Summary of density of states near the Fermi level and maximum atomic spin moment for tin-doped crystals

The table below gives the calculated density of states near the Fermi level and maximum atomic spin moment of 14 tin-doped crystals, obtained with PBEsol in the unnamed plane-wave code.

| crystal | crystal structure | defect | DOS within 0.4 eV of the Fermi level (states/eV per atom) | max. spin moment of an atom (μB) |
|---|---|---|---|---|
| FeBi2 | I4/mcm | Sn-doped, cell of 24 atoms | 0.910 | 2.47 |
| VO2 | P4_2/mnm | Sn-doped, cell of 24 atoms | 0.478 | 1.01 |
| MnAlGe | P4/nmm | Sn-doped, cell of 24 atoms | 0.544 | 1.87 |
| ZrTi2Cr2N5 | R3m | Sn-doped, cell of 40 atoms | 0.369 | 2.21 |
| MnCuSb | half-Heusler | Sn-doped, cell of 24 atoms | 0.493 | 3.80 |
| MnPt3 | Cu3Au type | Sn-doped, cell of 32 atoms | 0.674 | 3.80 |
| GaFeCo2 | Heusler | Sn-doped, cell of 32 atoms | 0.545 | 2.80 |
| CsEuSi4 | Pmmm | Sn-doped, cell of 24 atoms | 1.410 | 6.64 |
| Zr2GaFe3 | P6_3/mmc | Sn-doped, cell of 36 atoms | 0.712 | 1.52 |
| LiMnPd2 | Heusler | Sn-doped, cell of 32 atoms | 0.358 | 3.80 |
| CaRuPb2O6 | R-3 | Sn-doped, cell of 30 atoms | 0.375 | 1.20 |
| TaAlCo2 | Heusler | Sn-doped, cell of 32 atoms | 0.591 | 1.00 |
| Co | hcp | Sn-doped, cell of 36 atoms | 0.986 | 1.67 |
| Ti2MnFeO6 | R3 | Sn-doped, cell of 40 atoms | 0.416 | 3.83 |

Sn-doped CsEuSi4 has the largest maximum atomic spin moment in the table (6.64 μB), and Sn-doped TaAlCo2 the smallest maximum atomic spin moment (1.00 μB). The density of states near the Fermi level and the maximum atomic spin moment do not appear to be related here in any clear way.